### Volume per atom and density of elemental crystals

For 16 elemental crystals, the volume per atom and density were calculated with PBE using VASP, and the results are collected in the table below.

| crystal | volume per atom (Å³) | density (g/cm³) |
|---|---|---|
| C (P6_422) | 6.0 | 3.3 |
| C (Cmce) | 6.0 | 3.3 |
| B (Immm) | 6.7 | 2.7 |
| O (bcc) | 7.8 | 3.4 |
| B (P6_522) | 8.0 | 2.3 |
| F (bcc) | 9.9 | 3.2 |
| Be (Pm-3m) | 10.3 | 1.5 |
| Ni (hcp) | 10.8 | 9.0 |
| Zn (P4/mmm) | 18.3 | 5.9 |
| Al (P6_422) | 22.7 | 2.0 |
| Sc (Pnma) | 24.7 | 3.0 |
| Sn (Fmmm) | 27.4 | 7.2 |
| Hg (P-1) | 31.0 | 10.8 |
| Sn (P6_122) | 36.0 | 5.5 |
| Na (R-3) | 39.6 | 1.0 |
| I (Fmm2) | 59.6 | 3.5 |

For this set of crystals, the density neither rises nor falls consistently with the volume per atom. The density of a crystal is its mean atomic mass divided by its volume per atom. With the mass in u and the volume in Å³, multiplying by 1.6605 gives the density in g/cm³.